The table lists the elastic constant C13 and refractive index of 8 crystals that contain lutetium, calculated with PBEsol in VASP 6.6.1.

| crystal | C13 (GPa) | long-wavelength refractive index |
|---|---|---|
| LuPO4 (I4_1/amd) | 104.18 | 1.8 |
| LuYO3 (P-3m1) | 107.90 | 2.1 |
| LuScO3 (R3m) | 116.47 | 2.1 |
| LiLuO2 (I4_1/amd) | 78.03 | 1.9 |
| LuScO3 (P3m1) | 117.41 | 2.2 |
| LuScAl2O6 (P-3m1) | 152.18 | 2.0 |
| RbLuTe2 (R-3m) | 19.44 | 2.6 |
| LuTaO4 (I-4m2) | 128.50 | 2.1 |

In this set, the elastic constant C13 did not follow the refractive index in any recognisable pattern. For elastic constant C13, the extremes were LuScAl2O6 at 152.18 GPa and RbLuTe2 at 19.44 GPa. Across the table, the 3 crystals that contain scandium had a mean elastic constant C13 of 128.69 GPa, and the others one of 87.61 GPa.